### Point defects in crystals that contain oxygen: maximum gap near the Fermi level and maximum atomic spin moment

The following table contains maximum gap near the Fermi level and maximum atomic spin moment for 7 point defects in crystals that contain oxygen. The values were calculated with GPAW at the HSE06@PBE level. The crystal structures were relaxed beforehand with PBEsol.

```
crystal    crystal structure                                             defect  max. gap near the Fermi level (eV)  max. spin moment of an atom (μB)
SiO2                      P1                                           12.5% Bi                               4.353                              0.19
ZrO2                P4_2/nmc                         Bi-doped, cell of 24 atoms                               3.837                              0.18
LaLuTa2O8                 C2  La-on-Ta antisite (site 1 of 2), cell of 24 atoms                               3.652                              0.29
GeO2                  P3_121                          B-doped, cell of 27 atoms                               3.925                              0.14
MgZnGe2O6                 R3  Zn-on-Ge antisite (site 2 of 2), cell of 40 atoms                               3.708                              0.19
LaYNb2O8                  C2                         Re-doped, cell of 24 atoms                               2.294                              1.35
HfO2                  P2_1/c                                            6.25% N                               2.732                              0.25
```

- Where the maximum gap near the Fermi level is larger, the maximum atomic spin moment is, as a rule, smaller.
- This tendency is not followed by SiO2 with 12.5% Bi and Bi-doped ZrO2. Although SiO2 with 12.5% Bi has the larger maximum gap near the Fermi level (4.353 eV against 3.837 eV), its maximum atomic spin moment is larger (0.19 μB against 0.18 μB).
- The maximum gap near the Fermi level ranges from 2.294 eV for Re-doped LaYNb2O8 to 4.353 eV for SiO2 with 12.5% Bi.